# Values of band gap, maximum zone-centre phonon frequency without LO shift and maximum atomic spin moment calculated for crystals of three elements

We calculated the band gap, maximum zone-centre phonon frequency without LO shift and maximum atomic spin moment of 6 crystals of three elements with vdW-DF-cx in SIESTA and list the results below.

| crystal | band gap (eV) | max. phonon at Γ, no LO shift (cm⁻¹) | max. spin moment of an atom (μB) |
|---|---|---|---|
| ZnFeO2 (P-6m2) | 0.0 | 445.6 | 3.63 |
| ZnCoO2 (P-6m2) | 0.0 | 482.2 | 2.59 |
| MgCoO2 (P3m1) | 0.0 | 563.1 | 2.52 |
| NaCrS2 (R-3m) | 1.0 | 324.8 | 3.05 |
| CaCoO2 (P4/mmm) | 0.0 | 622.1 | 1.60 |
| CrSBr (Pmmn) | 0.2 | 366.3 | 2.86 |

The maximum zone-centre phonon frequency without LO shift ranges from 324.8 cm⁻¹ for NaCrS2 to 622.1 cm⁻¹ for CaCoO2. Crystals with a higher maximum zone-centre phonon frequency without LO shift tend to have a smaller band gap. A mean maximum zone-centre phonon frequency without LO shift of 555.8 cm⁻¹ is found for the 3 crystals that contain cobalt, compared with 378.9 cm⁻¹ for all others.